For 12 films that contain nickel I ran PBE calculations in GPAW to get the surface energy and work function. The values are in the table.

| crystal | crystal structure | film | surface energy (J/m²) | work function (eV) |
|---|---|---|---|---|
| TiNi3(0001) | P6_3/mmc | 10.4 Å | 2.1 | 5.01 |
| NiSi(100) | Pnma | 10.3 Å | 2.1 | 4.83 |
| CoNiSi2(100) | Pmn2_1 | 4.8 Å | 2.0 | 4.81 |
| MnNiTe2(10-10) | P-3m1 | 14.1 Å | 0.4 | 4.70 |
| HfNi3(0001) | P6_3/mmc | 12.9 Å | 2.0 | 4.70 |
| NiPdGe2(110) | Pmm2 | 9.7 Å | 0.6 | 4.62 |
| NiCu4Ag(010) | Cm | 5.5 Å | 1.4 | 4.61 |
| NiSi2(110) | fluorite | 7.7 Å | 1.1 | 4.60 |
| YNi2B2C(100) | I4/mmm | 3.5 Å | 2.1 | 4.29 |
| HfNi2Sb(10-10) | P6_3/mmc | 3.7 Å | 2.1 | 3.77 |
| ZrAlNi(10-10) | P-62m | 11.9 Å | 2.1 | 3.70 |
| Zr2NiP(010) | P2_1/m | 5.5 Å | 2.0 | 3.50 |

Of all rows, TiNi3(0001) shows the largest work function, at 5.01 eV. The smallest work function belongs to Zr2NiP(010), at 3.50 eV. In these crystals the work function and the surface energy look unrelated. NiPdGe2(110) and NiCu4Ag(010) have nearly the same work function (4.62 eV and 4.61 eV), but clearly different surface energies (0.6 J/m² and 1.4 J/m²).